# Calculated volumes per atom for crystals that contain boron

Calculations with PET-OMat-S in UPET supplied the volumes per atom for the 14 crystals that contain boron listed here. The mean atomic mass is included for reference. It depends only on the formula and not on any calculation.

```
crystal        structure  mean atomic mass (u)  volume per atom (Å³)
BAs          zinc blende                    43                  14.0
ScGa2InB4N8           C2                    28                   9.0
Sc4GaB2N7             Cm                    26                  11.7
CoBC               P-6m2                    27                   7.7
VMnB2               Amm2                    32                   8.7
Al3BP2N2              Pm                    23                  13.3
Co3AlB             Pm-3m                    43                  10.7
Pd5B              I4/mmm                    90                  14.3
Hf5NbB4             P4/m                   103                  14.3
InB3Sb2P2             Pm                    57                  18.2
GaBAs2             P-4m2                    58                  18.5
GeB4                R-3m                    23                   9.6
AlB2N3             I-4m2                    15                   7.4
Al7BN8                Pm                    19                  10.0
```

A higher mean atomic mass usually goes along with a larger volume per atom, although the pattern is not strict. One departure from the rule concerns VMnB2 and Al3BP2N2. Although VMnB2 has the higher mean atomic mass (32 u, compared with 23 u), its volume per atom of 8.7 Å³ is smaller than the 13.3 Å³ of Al3BP2N2. One more counterexample is found in CoBC and Al7BN8. Even though CoBC has the higher mean atomic mass of the two (27 u versus 19 u), the volume per atom of CoBC is smaller, at 7.7 Å³ compared with 10.0 Å³.

These calculations do not reveal whether each crystal can be made in practice. Some of the structures considered here are purely hypothetical.